Properties of point defects in crystals that contain barium: change in volume per atom and distance to the site's neighbours

Listed here are 16 point defects in crystals that contain barium with their change in volume per atom and distance to the site's neighbours. The values were calculated with PET-MAD-S 1.6, using UPET 0.3.1.

<table>
<tr><th>crystal</th><th>crystal structure</th><th>defect</th><th>change in volume (%)</th><th>mean distance to neighbours (Å)</th></tr>
<tr><td>BaZnPdSb2</td><td>P4/nmm</td><td>P-doped, cell of 30 atoms</td><td>−1.6</td><td>2.517</td></tr>
<tr><td>BaTiO3</td><td>Amm2</td><td>25% Ni, +1% biaxial strain in the (001) plane</td><td>−1.6</td><td>1.964</td></tr>
<tr><td>Ba2Pd4BiAs3</td><td>I4mm</td><td>25% Cu</td><td>−1.2</td><td>2.537</td></tr>
<tr><td>BaAlSi</td><td>P-6m2</td><td>Sr-doped, cell of 24 atoms</td><td>−1.1</td><td>3.548</td></tr>
<tr><td>Ba2ZrTiO6</td><td>P4mm</td><td>Sr-doped, cell of 30 atoms</td><td>−0.9</td><td>2.883</td></tr>
<tr><td>BaSrBi6</td><td>P4/mmm</td><td>Ca-doped, cell of 32 atoms</td><td>−0.7</td><td>3.474</td></tr>
<tr><td>BaIrGe</td><td>P4/nmm</td><td>Si-doped, cell of 48 atoms</td><td>−0.2</td><td>2.380</td></tr>
<tr><td>BaCu2Se2</td><td>I4/mmm</td><td>As-doped, cell of 25 atoms</td><td>0.0</td><td>2.397</td></tr>
<tr><td>BaCu6As2</td><td>P4/mmm</td><td>25% Ge</td><td>0.2</td><td>2.432</td></tr>
<tr><td>BaS2</td><td>C2/c</td><td>Se-doped, cell of 24 atoms</td><td>0.8</td><td>2.258</td></tr>
<tr><td>BaAgAs</td><td>P6_3/mmc</td><td>Mg-doped, cell of 24 atoms</td><td>0.9</td><td>2.633</td></tr>
<tr><td>BaYAgTe3</td><td>Cmcm</td><td>Cs-doped, cell of 36 atoms</td><td>1.3</td><td>3.780</td></tr>
<tr><td>BaPd2As2</td><td>P4/mmm</td><td>12.5% Sb</td><td>1.9</td><td>2.774</td></tr>
<tr><td>BaCaGa4O8</td><td>Imm2</td><td>6.25% Cl</td><td>5.0</td><td>2.321</td></tr>
<tr><td>Ba2ZrNbO6</td><td>P4/mmm</td><td>16.7% Cl</td><td>19.0</td><td>2.543</td></tr>
<tr><td>Ba2PbO4</td><td>I4/mmm</td><td>25% Cl</td><td>29.3</td><td>2.628</td></tr>
</table>

The values give no sign of a systematic link between the change in volume per atom and the distance to the site's neighbours. Of the crystals listed, Cs-doped BaYAgTe3 has the largest distance to the site's neighbours, at 3.780 Å, and BaTiO3 with 25% Ni the smallest, at 1.964 Å.